# Distance to the site's neighbours and density of states near the Fermi level for a set of gallium-doped crystals

Calculated with r2SCAN in the unnamed code, the distance to the site's neighbours and density of states near the Fermi level of 11 gallium-doped crystals are summarized in the following table.

| crystal | crystal structure | defect | mean distance to neighbours (Å) | DOS within 0.4 eV of the Fermi level (states/eV per atom) |
|---|---|---|---|---|
| Zr2TaSiC4 | P3m1 | Ga-doped, cell of 32 atoms | 2.1756 | 0.29 |
| W3MoSi8 | C2/m | Ga-doped, cell of 36 atoms | 2.6404 | 0.14 |
| CaCu2O3 | Pmmn | Ga-doped, cell of 48 atoms | 1.9377 | 0.29 |
| Al2Pt | antifluorite | Ga-doped, cell of 48 atoms | 2.6305 | 0.35 |
| Al3Cu2 | P-3m1 | Ga-doped, cell of 30 atoms | 2.4996 | 0.23 |
| BeAu | P2_13 | Ga-doped, cell of 32 atoms | 2.6385 | 0.13 |
| FeSi | CsCl type | Ga-doped, cell of 32 atoms | 2.4091 | 0.16 |
| Ge3Sn | P3m1 | Ga-doped, cell of 36 atoms | 2.4910 | 0.10 |
| MnAl12 | Im-3 | Ga-doped, cell of 26 atoms | 2.7709 | 0.28 |
| Ru | hcp | Ga-doped, cell of 36 atoms | 2.7070 | 0.81 |
| Co | hcp | Ga-doped, cell of 36 atoms | 2.5105 | 0.85 |

Of all entries, Ga-doped Co has the highest density of states near the Fermi level (0.85 states/eV per atom) and Ga-doped Ge3Sn the lowest (0.10 states/eV per atom). For these crystals, knowing the density of states near the Fermi level gives little indication of the distance to the site's neighbours.